### Crystals that contain mercury, computed density of states near the Fermi level, shear modulus and mean nearest-neighbour distance

Below are the density of states near the Fermi level, shear modulus and mean nearest-neighbour distance of 12 crystals that contain mercury, each obtained from an r2SCAN calculation in VASP.

| crystal | structure | DOS within 0.2 eV of the Fermi level (states/eV per atom) | shear modulus (GPa) | mean nearest-neighbour distance (Å) |
|---|---|---|---|---|
| Ti3Hg | Cu3Au type | 1.213 | 54.5 | 2.92 |
| TaHg3 | Cu3Au type | 0.326 | 42.7 | 3.04 |
| HgPt | P4/mmm | 0.259 | 34.7 | 2.89 |
| HgPd | P4/mmm | 0.261 | 32.8 | 2.87 |
| HgCdSe2 | P4/mmm | 0.298 | 25.1 | 2.86 |
| YHg | R-3m | 0.716 | 24.7 | 3.12 |
| HgCdTe2 | P4/mmm | 0.445 | 22.0 | 3.04 |
| HgSe | rock salt | 0.502 | 18.5 | 2.87 |
| Hg4TeSe3 | Cmmm | 0.526 | 18.1 | 2.89 |
| SrHg2 | P6/mmm | 0.586 | 15.6 | 3.10 |
| CsHgCl3 | cubic perovskite | 0.101 | 13.1 | 2.89 |
| NiHg3 | Cu3Au type | 0.495 | 8.2 | 2.99 |

No clear relation between the mean nearest-neighbour distance and the shear modulus is seen in this table. Range of the shear modulus: from 8.2 GPa for NiHg3 to 54.5 GPa for Ti3Hg.